The table lists density, Poisson's ratio and linear thermal expansion coefficient at 300 K for 6 crystals of space group I4_1md. All values were calculated with PET-OMAD-S in UPET.

| crystal | density (g/cm³) | Poisson's ratio | linear thermal expansion at 300 K (×10⁻⁶/K) |
|---|---|---|---|
| HfGeO4 | 7.97 | 0.300 | 5.20 |
| GeSnO4 | 6.54 | 0.298 | 5.81 |
| NbAs | 8.10 | 0.291 | 7.63 |
| NbP | 6.61 | 0.276 | 6.83 |
| TaP | 11.39 | 0.272 | 5.86 |
| NbN | 8.31 | 0.241 | 5.42 |

Of all crystals listed, NbAs has the largest linear thermal expansion coefficient at 300 K (7.63 ×10⁻⁶/K) and HfGeO4 the smallest (5.20 ×10⁻⁶/K). The Poisson's ratio does not follow the linear thermal expansion coefficient at 300 K in any clear way in these data. Consider NbN 5.42 ×10⁻⁶/K, NbP 6.83 ×10⁻⁶/K, NbAs 7.63 ×10⁻⁶/K. Only one element differs, moving down a group, and the linear thermal expansion coefficient at 300 K rises throughout.